For 14 crystals of space group Cmcm, UPET calculations at the PET-OMAD-S level give the bulk modulus, Grüneisen parameter and Debye temperature shown below.

```
crystal  bulk modulus (GPa)  Grüneisen parameter at 300 K  elastic Debye temperature (K)
AlWB                  221.3                         1.576                         545.35
VAlB                  181.3                         1.318                         873.65
TiSi2                 132.6                         1.466                         669.41
HfSi2                 132.6                         1.494                         436.09
ZrSi2                 126.4                         1.499                         561.10
HfAl                  112.2                         1.763                         371.96
Al2Cu                  97.5                         2.419                         372.79
Si                     77.9                         0.173                         532.60
MgSO4                  69.8                         1.090                         612.93
CaGe                   47.5                         1.532                         341.21
BaSn                   26.4                         1.198                         144.20
BaPb                   22.0                         1.736                         122.11
InCl                   21.6                         1.869                         146.24
K2AuSb                 17.3                         1.833                         131.23
```

The Debye temperature is highest for VAlB, at 873.65 K, and lowest for BaPb, at 122.11 K. By and large, the crystals with the higher Debye temperature are also those with the higher bulk modulus. Compare MgSO4 with HfSi2. With 612.93 K, MgSO4 has the higher Debye temperature (against 436.09 K), yet its bulk modulus of 69.8 GPa is lower than the 132.6 GPa of HfSi2.